**Crystals that contain antimony and their calculated effective hole mass and effective electron mass**

Listed below are the effective hole mass and effective electron mass of 10 crystals that contain antimony. The numbers come from calculations with PBEsol as the method and VASP as the code.

```
crystal              hole mass (mₑ)  electron mass (mₑ)
Sn2Sb2O7 (P2_1/c)             2.489               1.437
AlGaSbN3 (Cc)                 1.127               0.600
Ta4Fe4Bi3Sb (P-43m)           0.919               0.366
Al4Sb2AsP (Pm)                0.320               0.343
Al2GaSb2As (Cm)               0.140               0.180
Al3GaSb3As (Pm)               0.178               0.157
Ba2InSbTe5 (Cmc2_1)           0.383               0.157
Al6GaSb7 (I-4m2)              0.154               0.143
Al4Ga4SbAs7 (Pm)              0.132               0.055
GaAlSb2 (R3m)                 0.078               0.032
```

In most pairs of crystals, the one with the larger effective hole mass also has the larger effective electron mass. Compare Al3GaSb3As with Al2GaSb2As: although Al3GaSb3As has the larger effective hole mass, 0.178 mₑ as opposed to 0.140 mₑ, its effective electron mass (0.157 mₑ) is smaller than that of Al2GaSb2As (0.180 mₑ).

Splitting the table into the 7 crystals that contain aluminium and the rest gives mean effective hole mass values of 0.304 mₑ and 1.264 mₑ. No crystal here exceeds Sn2Sb2O7 in effective hole mass, which reaches 2.489 mₑ, and none falls below GaAlSb2, which comes to 0.078 mₑ.